Table of change in volume per atom, distance to the site's neighbours and substitution energy for point defects in crystals that contain scandium

The 9 point defects in crystals that contain scandium in this table are compared by change in volume per atom, distance to the site's neighbours and substitution energy. The calculations used PET-OMAD-S and were run in UPET.

| crystal | crystal structure | defect | change in volume (%) | mean distance to neighbours (Å) | substitution energy (eV) |
|---|---|---|---|---|---|
| Sc2C | CdI2 type | Ti-doped, cell of 27 atoms | −1.584 | 2.0698 | −0.2 |
| ScGaCu2O4 | P-3m1 | In-doped, cell of 32 atoms | 2.819 | 2.1661 | 0.7 |
| ScZr2InN4 | R3m | Cd-doped, cell of 32 atoms | 0.350 | 2.3830 | 0.2 |
| CaSc2O4 | Cmcm | Cd-doped, cell of 42 atoms | −0.083 | 2.3847 | 4.3 |
| Sc2PBr3 | P4/mmm | S-doped, cell of 24 atoms | −0.411 | 2.6969 | −1.8 |
| ScPd6Sb | P4/mmm | As-doped, cell of 32 atoms | −0.840 | 2.7787 | 1.0 |
| Sc4Ir7Si6 | Im-3m | Zr-doped, cell of 34 atoms | 0.241 | 2.8567 | 0.1 |
| Sc9Al3O2 | P-3m1 | Sn-doped, cell of 28 atoms | 0.508 | 3.1025 | −0.7 |
| Mg16ScAl12 | I-43m | Ag-doped, cell of 29 atoms | −0.876 | 3.2513 | 0.1 |

No crystal in the table exceeds the substitution energy of Cd-doped CaSc2O4, which is 4.3 eV, and none falls below that of S-doped Sc2PBr3, which is −1.8 eV. Knowing the substitution energy of a crystal in this table does not allow a useful estimate of its distance to the site's neighbours. The 3 crystals that contain oxygen have a mean substitution energy of 1.4 eV. For the others the mean is −0.1 eV.

Defect energies are for neutral defects, with atoms exchanged with the pure elements.